# Calculated density of states near the Fermi level, mean nearest-neighbour distance and surface energy of films with (101) faces

For 6 films with (101) faces, the table reports the density of states near the Fermi level, mean nearest-neighbour distance and surface energy. All entries come from PBE calculations that we run in SIESTA 5.4.2.

```
crystal,crystal structure,film,DOS within 0.2 eV of the Fermi level (states/eV per atom),mean nearest-neighbour distance (Å),surface energy (J/m²)
La2BiO2(101),I4/mmm,7.7 Å,0.34,2.53,0.838
CuO(101),P4_2/mmc,7.6 Å,0.70,1.89,0.805
SrNi2As2(101),I4/mmm,7.7 Å,0.70,2.49,0.829
BaNi2P2(101),I4/mmm,11.3 Å,0.71,2.43,0.910
TiCu(101),P4/nmm,11.1 Å,0.89,2.58,2.393
AuPt(101),P4/mmm,6.4 Å,1.13,2.75,1.608
```

A larger mean nearest-neighbour distance mostly goes with a higher surface energy in this set. One exception is La2BiO2(101): its mean nearest-neighbour distance is larger than that of BaNi2P2(101) (2.53 Å against 2.43 Å), yet its surface energy is lower (0.838 J/m² against 0.910 J/m²). The table spans surface energy values between 0.805 J/m², for CuO(101), and 2.393 J/m², for TiCu(101).